# The volume per atom and Poisson's ratio of crystals with the fcc structure from calculation

This table covers 6 crystals with the fcc structure. For each of them it gives the volume per atom and Poisson's ratio. The values come from GFN1-xTB calculations run in tblite 0.8.0.

```
crystal  volume per atom (Å³)  Poisson's ratio
Rh                      14.25            0.304
Ag                      18.91            0.402
Ru                      14.06            0.214
Ir                      15.24            0.280
Pd                      15.82            0.472
Ti                      18.37            0.324
```

In most pairs of crystals, the one with the higher Poisson's ratio also has the larger volume per atom. An exception appears with Rh and Ir. With 0.304, Rh has the higher Poisson's ratio, while Ir has 0.280. The volume per atom of Rh, 14.25 Å³, is smaller than the 15.24 Å³ of Ir. Ag has the largest volume per atom of the table, 18.91 Å³. Ru has the smallest, 14.06 Å³.